Below are band gap and maximum atomic spin moment of 8 crystals that contain sodium. All values were calculated with PBE in GPAW.

| crystal | band gap (eV) | max. spin moment of an atom (μB) |
|---|---|---|
| NaMn2InTe4 (I-42m) | 1.083 | 4.016 |
| Na2MnSnTe4 (Cm) | 0.000 | 3.619 |
| NaMnAs (P4/nmm) | 0.359 | 3.429 |
| NaFeSn (P6_3/mmc) | 0.000 | 2.588 |
| Na2HfCoO4 (C2/m) | 0.378 | 2.516 |
| Na4ZnFe3As4 (Pmm2) | 0.000 | 2.500 |
| K2NaMoF6 (Fm-3m) | 2.120 | 2.458 |
| NaCoCuS2 (P3m1) | 0.000 | 1.981 |

In this set, maximum atomic spin moment does not follow band gap in any clear way. Band gaps calculated with PBE usually come out smaller than measured. These calculations do not show whether all of these crystals can be made. Some exist only on paper.